## Ionisation energy and minimum direct gap for a set of films that contain selenium

Values: ionisation energy and minimum direct gap of 10 films that contain selenium, obtained from PBE calculations run in Quantum ESPRESSO. The geometries come from an earlier relaxation with PBEsol.

```
crystal          crystal structure                     film  ionisation energy (eV)  minimum direct gap (eV)
Sb4Te3Se3(010)                C2/m                    8.3 Å                     4.8                      0.8
Pb5TeSe4(100)                 C2/m                   12.6 Å                     4.6                      0.7
Sc2GeTe3Se(010)               Imm2                    8.7 Å                     4.4                      0.7
Si2SeO3(0001)                    –   7 Å, Se at the surface                     6.4                      2.4
CdPbSeS(11-20)                 R3m                    8.0 Å                     4.9                      2.0
HgGeSe2(100)                Pmn2_1                    7.8 Å                     5.4                      0.5
Pb2SeS(100)                 Pmn2_1                    8.6 Å                     4.5                      1.2
Sn3Se2O4(001)                    –   8 Å, Se at the surface                     5.9                      0.7
Hf2SeO3(100)                     –  10 Å, Se at the surface                     5.6                      0.9
Pb3TeSeS(100)                 I4mm                    8.7 Å                     4.6                      0.9
```

The highest ionisation energy belongs to Si2SeO3(0001) (6.4 eV), the lowest to Sc2GeTe3Se(010) (4.4 eV). Sorting by ionisation energy gives no clear order in minimum direct gap. For the 3 crystals that contain oxygen, the ionisation energy averages 6.0 eV. For the others it averages 4.7 eV.